Density of states near the Fermi level and work function of films with (110) faces that contain silver

We calculated density of states near the Fermi level and work function for 10 films with (110) faces that contain silver. All values come from r2SCAN calculations carried out in GPAW 26.7.0. The calculations start from structures that had previously been relaxed with PBE.

```
crystal             crystal structure                     film  DOS within 0.2 eV of the Fermi level (states/eV per atom)  work function (eV)
Li3Y2Ag5(110)                       –   11 Å, Y at the surface                                                       0.62               3.009
Na3Y3Zn2InAg3(110)                  –   8 Å, Zn at the surface                                                       0.79               3.166
Na3Y3InCd2Ag3(110)                  –   8 Å, Cd at the surface                                                       0.72               3.225
Na3Y3InTl2Ag3(110)                  –   8 Å, Tl at the surface                                                       0.72               3.359
NaYInAg(110)                     P4mm                    7.7 Å                                                       0.65               3.371
LiAg(110)                           –  11 Å, Li at the surface                                                       0.29               3.545
LiAg2(110)                          –   7 Å, Ag at the surface                                                       0.32               3.969
CdAg2(110)                       Immm                    9.8 Å                                                       0.33               4.422
Al3NiAg2(110)                  P4/mmm                    8.4 Å                                                       0.32               4.637
LiGaAgPTe(110)                      –  10 Å, Ag at the surface                                                       0.27               4.827
```

- Among these crystals, Na3Y3Zn2InAg3(110) has the highest density of states near the Fermi level, 0.79 states/eV per atom, and LiGaAgPTe(110) has the lowest, 0.27 states/eV per atom.
- There is a general tendency for a higher density of states near the Fermi level to go with a smaller work function.
- The tendency does not hold for Na3Y3InTl2Ag3(110) and Li3Y2Ag5(110). Although the density of states near the Fermi level of Na3Y3InTl2Ag3(110) is higher (0.72 states/eV per atom compared with 0.62 states/eV per atom), its work function of 3.359 eV is larger than the 3.009 eV of Li3Y2Ag5(110).
- The comparison of CdAg2(110) with LiAg(110) also runs against the tendency. The density of states near the Fermi level of CdAg2(110) is higher (0.33 states/eV per atom versus 0.29 states/eV per atom), but its work function is larger (4.422 eV versus 3.545 eV).
- The mean density of states near the Fermi level is 0.70 states/eV per atom for the 5 crystals that contain yttrium and 0.31 states/eV per atom for all other entries.